Calculations with MACE-MPA-0 in MACE provide the Debye temperature, Young's modulus and lattice parameter a of the 10 crystals of space group Pmc2_1 that contain germanium gathered in the table below.

```
crystal	elastic Debye temperature (K)	Young's modulus (GPa)	a (Å)
NiIrGe2	321	164	3.519
NiPdSiGe	375	151	3.357
YTaGe2	328	162	3.856
CoPtSiGe	371	198	3.430
PdPtGe2	255	114	3.703
NiIrSiGe	355	181	3.407
Ru2SiGe	478	272	3.033
YTaSiGe	370	184	3.793
Ti2SiGe	512	199	3.676
NiRuGe2	386	181	3.164
```

The Debye temperature broadly follows the Young's modulus, so that crystals whose Young's modulus is higher tend to have a Debye temperature that is higher too. A departure from this tendency is seen for NiIrSiGe and NiPdSiGe. Of the two, NiIrSiGe has the higher Young's modulus, 181 GPa compared with 151 GPa, whereas its Debye temperature, 355 K, is lower than the 375 K of NiPdSiGe.

CoPtSiGe and NiRuGe2 form another such case. The Young's modulus of CoPtSiGe (198 GPa) is higher than that of NiRuGe2 (181 GPa), and still the Debye temperature of CoPtSiGe is lower, at 371 K compared with 386 K. Of the crystals listed, Ti2SiGe has the highest Debye temperature, 512 K, and PdPtGe2 the lowest, at 255 K.